### Table of minimum direct gaps across crystals of space group P-3m1 that contain fluorine

Using r2SCAN in GPAW, we computed the minimum direct gaps of 6 crystals of space group P-3m1 that contain fluorine. The table summarizes what came out. Unlike the other columns, the mean atomic mass needs no calculation, since the formula alone determines it.

```json
[
  {"crystal": "YF3", "mean atomic mass (u)": 36.5, "minimum direct gap (eV)": 8.476},
  {"crystal": "CsRbZrF6", "mean atomic mass (u)": 47.1, "minimum direct gap (eV)": 7.627},
  {"crystal": "K2TiF6", "mean atomic mass (u)": 26.7, "minimum direct gap (eV)": 5.453},
  {"crystal": "TiTl2F6", "mean atomic mass (u)": 63.4, "minimum direct gap (eV)": 4.104},
  {"crystal": "Cs2PtF6", "mean atomic mass (u)": 63.9, "minimum direct gap (eV)": 3.275},
  {"crystal": "Ba2NF", "mean atomic mass (u)": 76.9, "minimum direct gap (eV)": 1.877}
]
```

In most rows, a larger minimum direct gap is paired with a lower mean atomic mass. Treat this as a tendency, not a rule. A counterexample: YF3 (minimum direct gap 8.476 eV, mean atomic mass 36.5 u) and K2TiF6 (minimum direct gap 5.453 eV, mean atomic mass 26.7 u). The minimum direct gap of YF3 is larger, yet its mean atomic mass is higher. Of the crystals listed, YF3 has the largest minimum direct gap (8.476 eV) and Ba2NF has the smallest minimum direct gap (1.877 eV).